This brief covers 8 point defects in crystals that contain chlorine. The maximum gap near the Fermi level and maximum atomic spin moment in the table come from my HSE06 calculations in Quantum ESPRESSO 7.5. Before these calculations, all structures were relaxed with r2SCAN.

```
crystal     crystal structure                               defect  max. gap near the Fermi level (eV)  max. spin moment of an atom (μB)
KFeCl4                 P2_1/c            S-doped, cell of 24 atoms                                 2.1                             3.882
Rb2ZnNiCl6              P-3m1           Ba-doped, cell of 30 atoms                                 2.8                             1.407
Cs3P2Cl9                P-3m1          P vacancy, cell of 27 atoms                                 2.4                             0.316
CsMgCl3              P6_3/mmc    Cu interstitial, cell of 31 atoms                                 3.5                             0.197
ZrBN2Cl                 I-4m2            O-doped, cell of 25 atoms                                 3.2                             0.164
BaCl2                fluorite                              12.5% K                                 6.5                             0.092
CdCl2                       –  Cl vacancy, sheet, cell of 35 atoms                                 3.0                             0.063
KCl                 rock salt         Cl vacancy, cell of 31 atoms                                 4.8                             0.015
```

The maximum atomic spin moment and the maximum gap near the Fermi level tend to move in opposite directions in this table. Compare the Cu interstitial in CsMgCl3 with the Cl vacancy in CdCl2: the Cu interstitial in CsMgCl3 has the larger maximum atomic spin moment (0.197 μB versus 0.063 μB), but a maximum gap near the Fermi level (3.5 eV) that is larger than that of the Cl vacancy in CdCl2 (3.0 eV). The largest maximum atomic spin moment in the table belongs to S-doped KFeCl4, at 3.882 μB, and the smallest to the Cl vacancy in KCl, at 0.015 μB.